**Band gap, ionisation energy and electron affinity of films with (111) faces**

The table lists band gap, ionisation energy and electron affinity for 13 films with (111) faces. All values were calculated with HSE06 in VASP. Relaxation of the structures was done earlier, with PBE.

| crystal | crystal structure | film | band gap (eV) | ionisation energy (eV) | electron affinity (eV) |
|---|---|---|---|---|---|
| Sr3Cl2F4(111) | – | 10 Å, Cl at the surface | 6.79 | 9.6 | 2.8 |
| SrF2(111) | – | 10 Å, F at the surface | 8.10 | 9.2 | 1.1 |
| BaF2(111) | fluorite | 3.6 Å | 7.33 | 8.6 | 1.3 |
| PbF2(111) | fluorite | 10.4 Å | 5.61 | 7.7 | 2.1 |
| Rb2TiCl6(111) | Fm-3m | 17.7 Å | 3.55 | 7.7 | 4.1 |
| Rb2SnBr6(111) | Fm-3m | 12.7 Å | 2.55 | 7.3 | 4.7 |
| Sr3H4Cl2(111) | – | 10 Å, Cl at the surface | 3.08 | 7.1 | 4.0 |
| Sr3H2F4(111) | – | 10 Å, H at the surface | 5.35 | 6.4 | 1.0 |
| Ag2O(111) | Pn-3m | 5.6 Å | 1.58 | 6.1 | 4.5 |
| MgTe2(111) | Pa-3 | 12.3 Å | 1.38 | 6.1 | 4.7 |
| Cu2O(111) | Pn-3m | 9.9 Å | 1.84 | 5.8 | 3.9 |
| Si(111) | diamond | 9.5 Å, H-capped | 1.82 | 5.2 | 3.4 |
| Ge(111) | diamond | 16.6 Å, H-capped | 0.84 | 4.7 | 3.9 |

Ionisation energy and band gap tend to rise together. Where the ionisation energy is higher, the band gap is mostly larger. An example that breaks the trend is Rb2SnBr6(111), whose ionisation energy of 7.3 eV is higher than the 6.4 eV of Sr3H2F4(111), but whose band gap of 2.55 eV is smaller than the 5.35 eV of Sr3H2F4(111).

Crystals that contain fluorine number 5. On average their band gap is 6.64 eV. For the remaining crystals it is 2.08 eV. Band gap ranges from 0.84 eV for Ge(111) to 8.10 eV for SrF2(111).